The table lists the volumes per atom of 12 crystals with the cubic Laves structure that contain boron, calculated with PBE in VASP. No calculation is needed for the mean atomic mass, which is determined by the formula.

| crystal | volume per atom (Å³) | mean atomic mass (u) |
|---|---|---|
| Cs2B | 50.80 | 92.21 |
| BBi2 | 31.01 | 142.92 |
| Pr2B | 27.96 | 97.54 |
| Mg2B | 19.24 | 19.81 |
| B2Te | 13.68 | 49.74 |
| SrB2 | 13.56 | 36.41 |
| B2Se | 10.81 | 33.53 |
| ZrB2 | 10.48 | 37.61 |
| B2As | 10.37 | 32.18 |
| NaB2 | 9.23 | 14.87 |
| BO2 | 9.21 | 14.27 |
| RhB2 | 8.53 | 41.51 |

Of the crystals listed, Cs2B has the largest volume per atom (50.80 Å³) and RhB2 the smallest (8.53 Å³). Crystals with a larger volume per atom generally have a higher mean atomic mass as well, though not without exception. The tendency does not hold for Mg2B and RhB2. Although Mg2B has a larger volume per atom (19.24 Å³, against 8.53 Å³ for RhB2), its mean atomic mass of 19.81 u is lower than the 41.51 u of RhB2.